### Calculated band gap, density and volume per atom for crystals that contain sulfur

We calculated the band gap, density and volume per atom of 15 crystals that contain sulfur with revPBE, using GPAW. The results are listed below.

```json
[
  {"crystal": "CaBe2CS (P3m1)", "band gap (eV)": 1.30, "density (g/cm³)": 2.6, "volume per atom (Å³)": 13.28},
  {"crystal": "Al2CdS4 (spinel)", "band gap (eV)": 2.44, "density (g/cm³)": 3.4, "volume per atom (Å³)": 20.29},
  {"crystal": "MgZn2SeS2 (P3m1)", "band gap (eV)": 1.63, "density (g/cm³)": 3.6, "volume per atom (Å³)": 22.85},
  {"crystal": "NaNbS2 (P6_3/mmc)", "band gap (eV)": 0.64, "density (g/cm³)": 4.1, "volume per atom (Å³)": 18.45},
  {"crystal": "ZnIn2S4 (spinel)", "band gap (eV)": 1.10, "density (g/cm³)": 4.4, "volume per atom (Å³)": 22.57},
  {"crystal": "Cd4SeS3 (P-43m)", "band gap (eV)": 0.94, "density (g/cm³)": 4.7, "volume per atom (Å³)": 27.55},
  {"crystal": "Cd2SeS (P-4m2)", "band gap (eV)": 0.78, "density (g/cm³)": 4.9, "volume per atom (Å³)": 28.49},
  {"crystal": "In2HgS4 (spinel)", "band gap (eV)": 0.37, "density (g/cm³)": 5.4, "volume per atom (Å³)": 24.64},
  {"crystal": "ZrS (NiAs type)", "band gap (eV)": 0.00, "density (g/cm³)": 5.7, "volume per atom (Å³)": 17.86},
  {"crystal": "MgPbSeS (R3m)", "band gap (eV)": 0.94, "density (g/cm³)": 5.8, "volume per atom (Å³)": 24.39},
  {"crystal": "Hf3P2S3 (P-62m)", "band gap (eV)": 0.00, "density (g/cm³)": 7.2, "volume per atom (Å³)": 19.90},
  {"crystal": "Hf3AsPS3 (P-6)", "band gap (eV)": 0.00, "density (g/cm³)": 7.5, "volume per atom (Å³)": 20.44},
  {"crystal": "BiHS (P4/nmm)", "band gap (eV)": 0.48, "density (g/cm³)": 7.7, "volume per atom (Å³)": 17.41},
  {"crystal": "HfS (wurtzite)", "band gap (eV)": 0.00, "density (g/cm³)": 8.2, "volume per atom (Å³)": 21.26},
  {"crystal": "HfS (WC type)", "band gap (eV)": 0.00, "density (g/cm³)": 10.0, "volume per atom (Å³)": 17.53}
]
```

Cd2SeS has the largest volume per atom in the table, 28.49 Å³, and CaBe2CS has the smallest volume per atom, 13.28 Å³. The band gap does not follow the volume per atom in any clear way here. For the 4 entries that contain selenium, the mean volume per atom comes to 25.82 Å³. The other entries average 19.42 Å³. With a volume per atom of 20.29 Å³ for Al2CdS4 and 20.44 Å³ for Hf3AsPS3, the two are close, yet their band gaps differ: 2.44 eV against 0.00 eV.